### Calculated lattice parameter a, density and formation energy of crystals with the Heusler structure

I calculated the lattice parameter a, density and formation energy of 6 crystals with the Heusler structure with AM05, using Quantum ESPRESSO, and put the results in the table below. I didn't compute the mean atomic mass. It is simply worked out from the formula.

```
crystal,a (Å),density (g/cm³),formation energy (eV/atom),mean atomic mass (u)
NbAlW2,6.31,12.9,0.1516,121.89
NbMn2Al,5.92,7.4,-0.2657,57.44
CaCdPt2,6.63,12.4,-0.4508,135.66
CaCdPd2,6.65,8.3,-0.5080,91.33
CaCdAu2,6.88,11.1,-0.5085,136.61
NbAlRu2,6.12,9.3,-0.6263,80.51
```

The lattice parameter a ranges from 5.92 Å for NbMn2Al up to 6.88 Å for CaCdAu2. I see a tendency for a larger lattice parameter a to come with a higher mean atomic mass, with a few entries that don't follow it.

I'd point to CaCdPd2 and NbAlW2 as one exception. The lattice parameter a is 6.65 Å for CaCdPd2 and 6.31 Å for NbAlW2, while the mean atomic mass is 91.33 u for CaCdPd2 and 121.89 u for NbAlW2, so the mean atomic mass of CaCdPd2 is lower despite its larger lattice parameter a. I find almost equal lattice parameter a values for CaCdPt2 and CaCdPd2, 6.63 Å and 6.65 Å, but a clear gap in the mean atomic mass, 135.66 u against 91.33 u. The mean lattice parameter a is 6.12 Å among the 3 crystals that contain niobium, against 6.72 Å among those that don't.